## Films that contain platinum: calculated density of states near the Fermi level and work function

Here we present density of states near the Fermi level and work function for 6 films that contain platinum, all calculated with AM05 in SIESTA. The geometries used here come from earlier relaxations with PBE.

```
crystal            crystal structure    film  DOS within 0.2 eV of the Fermi level (states/eV per atom)  work function (eV)
SrPtSi(001)                    P2_13   6.5 Å                                                       0.42                2.89
NiPtSiGe(100)                   P2_1  14.6 Å                                                       0.45                4.60
GaIn5Pt3(100)                  I-4m2   9.1 Å                                                       0.45                4.09
Li2Ga4PtRh(10-10)               R-3m   6.3 Å                                                       0.46                3.89
Cu3AgPt(11-20)                   R3m   4.1 Å                                                       0.63                4.35
ScPt3(111)                Cu3Au type   4.6 Å                                                       1.14                4.61
```

In this set, the density of states near the Fermi level spans 0.42 states/eV per atom (SrPtSi(001)) to 1.14 states/eV per atom (ScPt3(111)). The density of states near the Fermi level and the work function broadly rise together: where the density of states near the Fermi level is higher, the work function is mostly larger. For Li2Ga4PtRh(10-10) and NiPtSiGe(100) the pattern is reversed: Li2Ga4PtRh(10-10) leads in density of states near the Fermi level (0.46 states/eV per atom against 0.45 states/eV per atom), yet its work function is smaller (3.89 eV against 4.60 eV).